Density of states near the Fermi level and work function across films with (010) faces

This table holds calculated values of density of states near the Fermi level and work function for 17 films with (010) faces. The calculations used PBEsol and were run in VASP.

| crystal | crystal structure | film | DOS within 0.2 eV of the Fermi level (states/eV per atom) | work function (eV) |
|---|---|---|---|---|
| FeNiPd(010) | Imm2 | 8.8 Å | 1.07 | 4.7 |
| NiSi(010) | Pmmn | 11.5 Å | 0.35 | 5.0 |
| NiPdSi(010) | Amm2 | 11.2 Å | 0.35 | 5.0 |
| Co2Ge(010) | Pnma | 5.7 Å | 1.26 | 4.8 |
| Sc4Hf2Pt9Si6(010) | – | 13 Å, Hf at the surface | 0.39 | 4.2 |
| PtIrSi2(010) | Pmc2_1 | 18.1 Å | 0.17 | 4.8 |
| IrTe2(010) | C2/m | 4.0 Å | 0.64 | 4.4 |
| TaNb(010) | Cmmm | 18.6 Å | 1.28 | 4.7 |
| NaO2(010) | Pnnm | 11.1 Å | 1.16 | 4.8 |
| Ni2SiGe(010) | P2_1/m | 8.5 Å | 0.42 | 4.8 |
| Co2SbAs(010) | Cm | 5.5 Å | 1.11 | 4.7 |
| InAg2Sn(010) | P2_1/m | 4.9 Å | 0.39 | 4.3 |
| CuAg2Sn(010) | P2_1/m | 4.6 Å | 0.52 | 4.5 |
| CoNiSi2(010) | – | 12 Å, Co at the surface | 0.49 | 4.3 |
| Y2Al3SiSn(010) | Cm | 4.1 Å | 0.65 | 4.2 |
| HfTi(010) | Cm | 4.6 Å | 1.59 | 3.4 |
| HfTi3N4(010) | C2/m | 6.1 Å | 0.48 | 3.3 |

Knowing the density of states near the Fermi level of a crystal here says little about its work function.